This table brings together the volume per atom, density and formation energy of 7 crystals of space group P4/mmm that contain arsenic. The numbers come from calculations with PBEsol in GPAW. The mean atomic mass in the table is not a calculated result but follows directly from each formula.

```
crystal     volume per atom (Å³)  density (g/cm³)  mean atomic mass (u)  formation energy (eV/atom)
Li2InAs                   17.422              4.9                  50.9                       -0.37
LiCu4As2P                 19.065              4.8                  55.2                        0.01
CsZn4AsN2                 17.050              6.1                  62.2                        0.05
YAlAs2                    21.748              5.1                  66.4                       -0.74
InNi6As                   11.750              9.6                  67.7                       -0.17
Cs2AgAsBr6                31.761              4.9                  92.8                       -1.13
AlPbAsSe                  23.280              6.9                  97.0                       -0.19
```

Sorting the table by volume per atom shows that the formation energy mostly goes the other way, so a larger volume per atom tends to go with a lower formation energy. An exception to this trend shows up with LiCu4As2P and Li2InAs. Although LiCu4As2P has the larger volume per atom of the two (19.065 Å³ against 17.422 Å³), its formation energy is higher, at 0.01 eV/atom against -0.37 eV/atom. Among these crystals, Cs2AgAsBr6 has the largest volume per atom, at 31.761 Å³, while InNi6As has the smallest volume per atom, at 11.750 Å³.